Calculated ionisation energy, electron affinity and band gap of films with (11-20) faces

All values of ionisation energy, electron affinity and band gap in the table refer to 13 films with (11-20) faces and were computed with GPAW 26.7.0 at the revPBE level. Prior to these calculations, all structures were relaxed with PBEsol.

```
crystal           crystal structure   film  ionisation energy (eV)  electron affinity (eV)  band gap (eV)
CsRbSnF6(11-20)                P3m1  6.2 Å                    7.47                    2.21          5.259
MgZnHgS3(11-20)                P3m1  4.0 Å                    6.27                    3.29          2.978
MgZn2CdS4(11-20)               P3m1  7.8 Å                    6.10                    3.50          2.603
MgZnO2(11-20)                  P3m1  9.8 Å                    5.62                    3.46          2.160
Zn2PI(11-20)                    R3m  6.0 Å                    5.44                    3.29          2.151
YCuO2(11-20)                   R-3m  7.0 Å                    3.79                    1.65          2.140
In2AsP(11-20)                  P3m1  4.2 Å                    5.23                    3.26          1.973
Ga2InSbP2(11-20)               P3m1  4.1 Å                    5.13                    3.41          1.717
ZnHgSe2(11-20)                 P3m1  6.2 Å                    5.57                    3.92          1.644
GaCuSO(11-20)                  P3m1  3.5 Å                    5.32                    3.72          1.605
In3SbP2(11-20)                 P3m1  6.5 Å                    4.82                    4.28          0.533
MgCd2AsP(11-20)                P3m1  8.4 Å                    4.35                    4.13          0.217
VInC2(11-20)                    R3m  8.5 Å                    3.92                    3.74          0.185
```

Of all entries, CsRbSnF6(11-20) shows the largest band gap, 5.259 eV, and VInC2(11-20) the smallest, 0.185 eV. A larger band gap is mostly found in crystals whose ionisation energy is also higher.

This trend does not hold for every pair, however. Of GaCuSO(11-20) and YCuO2(11-20), GaCuSO(11-20) has the higher ionisation energy (5.32 eV against 3.79 eV), yet its band gap (1.605 eV) is smaller than that of YCuO2(11-20) (2.140 eV). Another case of this kind is ZnHgSe2(11-20), whose ionisation energy of 5.57 eV exceeds the 5.23 eV of In2AsP(11-20), yet whose band gap of 1.644 eV is smaller than the corresponding 1.973 eV. A mean band gap of 1.102 eV is found for the 4 crystals that contain indium, against 2.306 eV for the remaining crystals.